Films that contain gallium: calculated electron affinity, ionisation energy and minimum direct gap

What follows is a table of 9 films that contain gallium with their electron affinity, ionisation energy and minimum direct gap, each value calculated with HSE03 in VASP 6.6.1. For the structures, I took the ones previously relaxed with PBEsol.

| crystal | crystal structure | film | electron affinity (eV) | ionisation energy (eV) | minimum direct gap (eV) |
|---|---|---|---|---|---|
| GaInSe2(100) | Pmn2_1 | 4.0 Å | 4.3 | 5.8 | 1.6 |
| GaInSb2(11-20) | P3m1 | 8.9 Å | 3.7 | 5.0 | 1.6 |
| GaAs(110) | zinc blende | 8.0 Å | 3.8 | 5.3 | 1.8 |
| GaIn2As3(100) | I-4m2 | 6.3 Å | 4.5 | 5.1 | 1.3 |
| Al2GaP2N(11-20) | P3m1 | 5.5 Å | 4.5 | 5.8 | 1.4 |
| Al2GaSb2As(100) | Imm2 | 6.4 Å | 4.8 | 5.3 | 0.9 |
| AlGaInP3(11-20) | P3m1 | 7.9 Å | 4.0 | 5.8 | 2.1 |
| AlGa3Sb4(010) | Cm | 10.8 Å | 4.0 | 4.9 | 1.0 |
| Al4GaP5(11-20) | R3m | 3.9 Å | 3.6 | 6.3 | 2.8 |

Al2GaSb2As(100) comes out with the largest electron affinity in the table (4.8 eV), and Al4GaP5(11-20) with the smallest electron affinity (3.6 eV). The electron affinity tends to move opposite to the minimum direct gap, in the sense that crystals whose minimum direct gap is larger mostly have a smaller electron affinity. Not every pair fits, though. AlGaInP3(11-20) has a minimum direct gap of 2.1 eV and GaInSb2(11-20) one of 1.6 eV, so AlGaInP3(11-20) is the one with the larger minimum direct gap, and still its electron affinity of 4.0 eV is larger than the 3.7 eV of GaInSb2(11-20). Al2GaP2N(11-20) is likewise out of line when set next to AlGa3Sb4(010). It has the larger minimum direct gap of the two (1.4 eV, against 1.0 eV for AlGa3Sb4(010)), while its electron affinity of 4.5 eV is larger than the 4.0 eV found for AlGa3Sb4(010).